# Films with (111) faces, with calculated mean nearest-neighbour distance and surface energy

For 9 films with (111) faces, the mean nearest-neighbour distance and surface energy given here were computed at the r2SCAN level using the unnamed plane-wave code.

| crystal | crystal structure | film | mean nearest-neighbour distance (Å) | surface energy (J/m²) |
|---|---|---|---|---|
| Cu2O(111) | Pn-3m | 7.3 Å | 1.8323 | 0.99 |
| V(111) | bcc | 3.4 Å | 2.2586 | 2.71 |
| CaF2(111) | fluorite | 12.6 Å | 2.3448 | 0.49 |
| Mg2C(111) | antifluorite | 15.7 Å | 2.3457 | 0.97 |
| Mo(111) | bcc | 4.5 Å | 2.4535 | 3.18 |
| W(111) | bcc | 3.6 Å | 2.4892 | 3.77 |
| GdPt3(111) | Cu3Au type | 11.8 Å | 2.8717 | 1.64 |
| LaPd3(111) | Cu3Au type | 7.3 Å | 2.8962 | 1.23 |
| Sn(111) | fcc | 5.6 Å | 3.2041 | 0.19 |

Comparing the mean nearest-neighbour distance with the surface energy across the table reveals no consistent pattern. The mean nearest-neighbour distance is largest for Sn(111) and smallest for Cu2O(111), with values of 3.2041 Å and 1.8323 Å respectively.